**Band gap, surface energy, ionisation energy and electron affinity for a set of films with (11-20) faces**

We calculated the band gap, surface energy, ionisation energy and electron affinity of 16 films with (11-20) faces with r2SCAN in GPAW and give the results in the table.

```
crystal            crystal structure    film  band gap (eV)  surface energy (J/m²)  ionisation energy (eV)  electron affinity (eV)
MgCdS2(11-20)                   P3m1   4.1 Å           3.38                    0.5                    6.71                     3.3
MgTe(11-20)                 wurtzite  13.8 Å           3.31                    0.4                    6.17                     2.9
Zn3SeS2(11-20)                  P3m1   7.7 Å           2.79                    0.5                    6.20                     3.4
Al2CO(11-20)                   P-6m2   6.9 Å           2.74                    1.3                    5.37                     2.6
CdZnS2(11-20)                    R3m  11.8 Å           2.27                    0.4                    6.24                     4.0
MgCd2Te2Se(11-20)               P3m1   8.9 Å           2.20                    0.3                    5.79                     3.6
InP(11-20)                  wurtzite   6.2 Å           1.55                    0.7                    5.69                     4.1
MgHgSe2(11-20)                   R3m  10.7 Å           1.54                    0.4                    5.94                     4.4
GaInS3(11-20)                    R3c   9.5 Å           1.49                    0.4                    6.79                     5.3
ZnHgTeSe(11-20)                 P3m1   8.6 Å           1.47                    0.2                    5.69                     4.2
PbS(11-20)                    P6_3mc   6.2 Å           1.41                    0.4                    5.21                     3.8
Rb2PtC2(11-20)                 P-3m1  11.0 Å           0.97                    0.4                    1.96                     1.0
InAlSb2(11-20)                   R3m  11.2 Å           0.87                    0.5                    4.94                     4.1
AlBSb2(11-20)                    R3m   8.0 Å           0.60                    0.5                    4.95                     4.4
In2SbAs(11-20)                   R3m   6.7 Å           0.55                    0.5                    4.97                     4.4
AlGaBAs3(11-20)                 P3m1   5.8 Å           0.53                    0.6                    4.77                     4.2
```

The band gap and the ionisation energy tend to go together. A larger band gap usually comes with a higher ionisation energy. Al2CO(11-20) and GaInS3(11-20) go the other way. Although the band gap of Al2CO(11-20) is larger (2.74 eV versus 1.49 eV), its ionisation energy of 5.37 eV is lower than the 6.79 eV found for GaInS3(11-20). Averaged over the 5 crystals that contain sulfur, the ionisation energy is 6.23 eV. Over the rest it is 5.11 eV.